Set out below are the Debye temperature and bulk modulus of 11 crystals that contain platinum. Every value was calculated with MACE 0.3.16, using MACE-MPA-0.

| crystal | structure | elastic Debye temperature (K) | bulk modulus (GPa) |
|---|---|---|---|
| Ti4Pt4SnPb3 | P-43m | 222 | 118.41 |
| Co2PtRh | R-3m | 412 | 227.68 |
| PtSn3Te8 | P-3m1 | 112 | 40.88 |
| Pd3PtRu2Si3 | Amm2 | 335 | 192.34 |
| NbPt2Mo | Pmm2 | 335 | 252.20 |
| ScNi4Pt | Cmmm | 387 | 165.95 |
| NiPtRu2 | Pmmm | 414 | 270.02 |
| NiPtGe | Pmmn | 275 | 176.40 |
| InAgPt6 | P4/mmm | 232 | 181.61 |
| Ni2Pt4Si3 | Amm2 | 233 | 172.53 |
| CoPtIr2Si4 | Pm | 391 | 198.60 |

A higher Debye temperature tends to accompany a higher bulk modulus in this table. Compare ScNi4Pt with InAgPt6: the Debye temperature is higher for ScNi4Pt (387 K, against 232 K), whereas the bulk modulus is lower (165.95 GPa, against 181.61 GPa). Likewise, CoPtIr2Si4 has a higher Debye temperature than NbPt2Mo (391 K and 335 K respectively), but the bulk modulus of CoPtIr2Si4, at 198.60 GPa, is lower than that of NbPt2Mo, at 252.20 GPa. Of the crystals in the table, NiPtRu2 has the highest bulk modulus, at 270.02 GPa, and PtSn3Te8 the lowest, at 40.88 GPa.